We calculated the elastic constant C13, elastic constant C33, density and Debye temperature of 10 crystals of space group I4/m with r2SCAN in the unnamed code. The results are collected in the table below.

```
crystal    C13 (GPa)  C33 (GPa)  density (g/cm³)  elastic Debye temperature (K)
TaAg4          125.0        166             11.9                          225.8
Nb5Se4          76.6        205              7.6                          335.0
CrPt4          193.9        302             18.4                          266.4
ThIn4C4         52.6        301              8.3                          323.7
Ti5Se4          50.7        167              5.6                          356.4
Au4W           171.7        209             19.0                          168.8
Zr5Se4          60.8        150              6.4                          275.1
Cu4W           160.6        271             11.7                          255.3
TaPt4          230.9        374             20.5                          290.2
Ba2AgSbO6       83.1        123              6.8                          343.9
```

The table shows a tendency for the elastic constant C13 to increase with the density. Some crystals do not fit this tendency. The tendency does not hold for ThIn4C4 and Ba2AgSbO6. For ThIn4C4, the density is 8.3 g/cm³ and the elastic constant C13 is 52.6 GPa. For Ba2AgSbO6, they are 6.8 g/cm³ and 83.1 GPa. So ThIn4C4 has the higher density but the lower elastic constant C13. Split the table in two groups. The 3 crystals that contain selenium have a mean density of 6.5 g/cm³, and all others have a mean of 13.8 g/cm³. Of all crystals in the table, TaPt4 has the highest density and Ti5Se4 the lowest.